Gap between filled and empty levels, defect formation energy and maximum shift of a host atom for a set of point defects in crystals that contain selenium

Listed here are 9 point defects in crystals that contain selenium with their gap between filled and empty levels, defect formation energy and maximum shift of a host atom, all calculated at the r2SCAN+rVV10 level using the unnamed plane-wave code.

| crystal | crystal structure | defect | gap between filled and empty levels (eV) | defect formation energy (eV) | max. shift of a host atom (Å) |
|---|---|---|---|---|---|
| W3MoTe4Se4 | Pm | W-on-Te antisite (site 4 of 4), cell of 24 atoms | 0.038 | 4.275 | 0.41 |
| W4Se7S | Pm | Se vacancy (site 5 of 7), cell of 23 atoms | 0.554 | 3.401 | 0.08 |
| Mo2Te3Se | P3m1 | Te vacancy (site 2 of 3), cell of 23 atoms | 0.000 | 2.976 | 0.06 |
| GeBi3SbSe7 | P3m1 | Sb interstitial, cell of 37 atoms | 0.000 | 2.807 | 0.79 |
| Sn2SeS | Pmn2_1 | Se vacancy, cell of 31 atoms | 0.625 | 2.401 | 0.48 |
| GaCuHg2Se4 | I-42m | Se vacancy, cell of 31 atoms | 0.440 | 2.044 | 0.89 |
| Ge4TeSe2S | Pm | Te vacancy, cell of 31 atoms | 0.705 | 1.836 | 0.61 |
| Zn2SeS | P3m1 | S-on-Se antisite (site 2 of 2), cell of 32 atoms | 2.056 | -0.419 | 0.09 |
| WMoTe2Se2 | P3m1 | Mo-on-W antisite (site 1 of 2), cell of 36 atoms | 0.558 | -0.580 | 0.01 |

The defect formation energy generally runs against the gap between filled and empty levels: where one is larger, the other is usually lower. Not every pair fits. The Se vacancy in W4Se7S has a gap between filled and empty levels of 0.554 eV and the Sb interstitial in GeBi3SbSe7 one of 0.000 eV, yet the defect formation energy of the Se vacancy in W4Se7S (3.401 eV) is higher than that of the Sb interstitial in GeBi3SbSe7 (2.807 eV).

The gap between filled and empty levels hardly separates the Se vacancy in W4Se7S (0.554 eV) from the Mo-on-W antisite in WMoTe2Se2 (0.558 eV), yet their defect formation energies are 3.401 eV and -0.580 eV. The mean gap between filled and empty levels is 0.985 eV for the 4 crystals that contain sulfur and 0.207 eV for the others. Defect energies refer to neutral defects, with atoms exchanged with the pure elements.